The following table holds calculated band gap, electron affinity and ionisation energy for 7 films that contain zinc. The calculations used HSE06+D3(BJ) and were run in VASP 6.6.1. The crystal structures had been relaxed beforehand with PBE.

| crystal | crystal structure | film | band gap (eV) | electron affinity (eV) | ionisation energy (eV) |
|---|---|---|---|---|---|
| MgZnO2(11-20) | P3m1 | 8.2 Å | 3.70 | 3.18 | 6.9 |
| ZnSe(10-10) | wurtzite | 3.5 Å | 3.28 | 3.11 | 6.4 |
| ZnCd2S3(11-20) | P3m1 | 8.1 Å | 2.88 | 3.81 | 6.7 |
| Zn2CdSe2S(010) | Cm | 6.1 Å | 2.83 | 3.56 | 6.4 |
| Mg3ZnO4(010) | C2/m | 7.6 Å | 2.74 | 2.91 | 5.6 |
| ZnCdTe2(11-20) | R3m | 9.0 Å | 2.29 | 3.51 | 5.8 |
| ZnGeN2(11-20) | R3m | 9.7 Å | 1.20 | 4.87 | 6.1 |

As a tendency, the band gap is larger in those crystals whose ionisation energy is higher. Compare ZnGeN2(11-20) and Mg3ZnO4(010): the first has the higher ionisation energy, 6.1 eV against 5.6 eV, but its band gap is smaller, 1.20 eV against 2.74 eV. No crystal here exceeds MgZnO2(11-20) in band gap, and none falls below ZnGeN2(11-20).